### Comparison of surface energy, ionisation energy and band gap across films that contain gallium

For 15 films that contain gallium, the surface energy, ionisation energy and band gap were calculated with PBE, using Quantum ESPRESSO 7.5, and the results are collected in the following table.

```
crystal            crystal structure    film  surface energy (J/m²)  ionisation energy (eV)  band gap (eV)
Ga2Ge2O7(001)                   C2/c  13.9 Å                    0.8                     7.3            2.7
GaBiO3(001)                     C2/m  20.7 Å                    0.3                     5.0            1.9
Al2Ga2InAs5(010)                  Cm   4.1 Å                    0.5                     5.4            1.7
AlGaInP3(010)                     Cm   8.0 Å                    0.7                     5.5            1.4
Ga3SbAs2(11-20)                 P3m1   4.2 Å                    0.4                     5.1            1.3
GaInAsP(100)                  Pmn2_1   8.3 Å                    0.5                     5.1            1.2
Ga2In3As4P(100)                 Imm2   4.2 Å                    0.4                     5.1            1.2
AlGa2InAs4(11-20)                R3m   8.3 Å                    0.5                     5.0            1.1
Ga2PN(11-20)                    P3m1   5.3 Å                    0.5                     5.4            1.0
Ga2InSb2P(11-20)                P3m1   8.7 Å                    0.3                     4.8            0.9
Ga5BiSb4(11-20)                  R3m   4.4 Å                    0.3                     4.7            0.9
GaIn2As2N(100)                  Imm2   5.9 Å                    0.4                     4.9            0.7
Ga5InAs6(010)                     Cm   6.2 Å                    0.6                     5.0            0.4
GaInBiI(10-10)                P6_3mc  13.2 Å                    0.1                     4.8            0.3
Sc5GaN6(100)                    C2/m  13.5 Å                    1.1                     3.5            0.3
```

The 3 crystals that contain nitrogen have a mean band gap of 0.7 eV, whereas the mean for the others is 1.2 eV. The ionisation energy and the band gap are seen to rise together in most cases, so that crystals with a higher ionisation energy tend to show a larger band gap. An exception to this is found in Ga2PN(11-20) and GaBiO3(001). The ionisation energy of Ga2PN(11-20) is higher (5.4 eV against 5.0 eV), yet its band gap is smaller, at 1.0 eV compared with 1.9 eV.